Crystals that contain sulfur: Young's modulus and mean nearest-neighbour distance from calculation

The values in the table are the Young's modulus and mean nearest-neighbour distance of 14 crystals that contain sulfur, each calculated with MACE-MPA-0 in MACE.

| crystal | structure | Young's modulus (GPa) | mean nearest-neighbour distance (Å) |
|---|---|---|---|
| BaMnS3 | P6_3/mmc | 27.4 | 2.55 |
| NbAg3S4 | P-43m | 28.1 | 2.43 |
| NaAg3Ge2S6 | P1 | 29.5 | 2.35 |
| Mg6Si2SO | C2/m | 33.7 | 2.33 |
| Cd6TeSe3S2 | P3m1 | 35.8 | 2.66 |
| ZnCd3Te2SeS | Pmm2 | 41.6 | 2.61 |
| ZnAg2SnS4 | I-42m | 45.3 | 2.44 |
| MnPb2S3 | C2/m | 49.7 | 2.82 |
| Ga2Cu2Te3S | Pc | 58.2 | 2.47 |
| RhBiSO2 | P4mm | 58.7 | 2.18 |
| Cu3Se2S | Cmcm | 59.0 | 2.34 |
| Mg3Te2S | P-3m1 | 69.9 | 2.84 |
| PdS | P4_2/m | 85.7 | 2.36 |
| BaHfS3 | cubic perovskite | 94.8 | 2.70 |

The mean nearest-neighbour distance ranged from 2.18 Å for RhBiSO2 to 2.84 Å for Mg3Te2S. In this table, the Young's modulus and the mean nearest-neighbour distance showed no clear relation to each other.